## Crystals of space group I4mm compared by c-axis product of resistivity and mean free path and density of states near the Fermi level

Each row is one of 8 crystals of space group I4mm, with its calculated c-axis product of resistivity and mean free path and density of states near the Fermi level. The method was r2SCAN, and the program was VASP.

| crystal | c-axis product of resistivity and mean free path (×10⁻¹⁶ Ω m²) | DOS within 0.2 eV of the Fermi level (states/eV per atom) |
|---|---|---|
| HfWSi | 22.5 | 0.37 |
| ZrHfTiN3 | 18.0 | 0.33 |
| Zr2NbCN2 | 23.7 | 0.31 |
| WSiC | 11.3 | 0.59 |
| WSiGe | 46.1 | 0.10 |
| Ti2VCN2 | 20.0 | 0.45 |
| Ti2MoCN2 | 36.2 | 0.42 |
| HfTiNbN3 | 87.9 | 0.31 |

- The density of states near the Fermi level of WSiC is the highest here, at 0.59 states/eV per atom. That of WSiGe is the lowest, at 0.10 states/eV per atom.
- Sort the rows by density of states near the Fermi level, and the c-axis product of resistivity and mean free path mostly falls.
- Ti2MoCN2 breaks the tendency. With 0.42 states/eV per atom, its density of states near the Fermi level is higher than the 0.33 states/eV per atom of ZrHfTiN3. Its c-axis product of resistivity and mean free path of 36.2 ×10⁻¹⁶ Ω m² is larger than the 18.0 ×10⁻¹⁶ Ω m² of ZrHfTiN3.
- Split the table. The 4 crystals that contain carbon average 0.44 states/eV per atom in density of states near the Fermi level, the remaining ones 0.28 states/eV per atom.